The table below collects the mean nearest-neighbour distance and density for 15 crystals that contain lead, computed with PET-MAD-S 1.6 in UPET.

```
crystal      structure  mean nearest-neighbour distance (Å)  density (g/cm³)
Si5Ge6Pb          P3m1                                2.432            4.730
SiSnPb4           P3m1                                2.817            7.416
Pb4TeSe3          C2/m                                3.119            7.996
Si3GeSnPbN8         Pm                                1.797            5.583
Pb2TeS          P4/mmm                                3.143            7.660
PbSnS2            Pmm2                                2.790            6.133
PtPb         NiAs type                                2.811           14.844
Pb8Te4Se3S      I4/mmm                                3.122            7.851
CaTi2PbO6       P4/mmm                                2.091            6.195
WPbO5               Pm                                1.921            8.095
HfSnPb2O6          R3m                                2.121            9.528
Mg4PbTe4Se         R3m                                2.767            4.313
Au4SnPbP4         Amm2                                2.391            9.842
HfPbSO2         P4/mmm                                2.331            8.571
CsKPb2Br6         Amm2                                3.114            4.459
```

Of all the crystals here, PtPb gives the highest density, 14.844 g/cm³, and Mg4PbTe4Se the lowest density, 4.313 g/cm³. Knowing the density of one of these crystals wouldn't let us guess its mean nearest-neighbour distance with any confidence. A pair worth pointing out is Pb4TeSe3 and WPbO5, whose density is nearly equal at 7.996 g/cm³ and 8.095 g/cm³ while their mean nearest-neighbour distance clearly isn't, at 3.119 Å and 1.921 Å.